### Computed electron affinity and minimum direct gap for films with (110) faces

Below are electron affinity and minimum direct gap of 8 films with (110) faces, calculated with optB88-vdW using SIESTA.

```json
[
  {"crystal": "CdSnP2(110)", "crystal structure": "I-42d", "film": "6.3 Å", "electron affinity (eV)": 4.774, "minimum direct gap (eV)": 0.78},
  {"crystal": "Cd3Te2S(110)", "crystal structure": "–", "film": "14 Å, S at the surface", "electron affinity (eV)": 4.488, "minimum direct gap (eV)": 0.82},
  {"crystal": "ZrSnS4(110)", "crystal structure": "Imma", "film": "5.1 Å", "electron affinity (eV)": 5.087, "minimum direct gap (eV)": 0.95},
  {"crystal": "Cd3Te2Se(110)", "crystal structure": "–", "film": "14 Å, Se at the surface", "electron affinity (eV)": 4.419, "minimum direct gap (eV)": 0.96},
  {"crystal": "CdTe(110)", "crystal structure": "–", "film": "14 Å, Te at the surface", "electron affinity (eV)": 4.078, "minimum direct gap (eV)": 1.13},
  {"crystal": "SiC(110)", "crystal structure": "zinc blende", "film": "12.3 Å, H-capped", "electron affinity (eV)": 3.326, "minimum direct gap (eV)": 1.99},
  {"crystal": "Si(110)", "crystal structure": "diamond", "film": "3.8 Å, H-capped", "electron affinity (eV)": 3.100, "minimum direct gap (eV)": 2.25},
  {"crystal": "LiCl(110)", "crystal structure": "rock salt", "film": "14.3 Å", "electron affinity (eV)": 1.456, "minimum direct gap (eV)": 5.20}
]
```

The electron affinity ranges from 1.456 eV for LiCl(110) to 5.087 eV for ZrSnS4(110). Where the minimum direct gap is larger, the electron affinity is mostly smaller. An exception: ZrSnS4(110) has a larger minimum direct gap than CdSnP2(110) (0.95 eV, 0.78 eV), and still its electron affinity is larger (5.087 eV, 4.774 eV). Split the table: the 4 crystals that contain cadmium average 4.440 eV in electron affinity, the others 3.242 eV.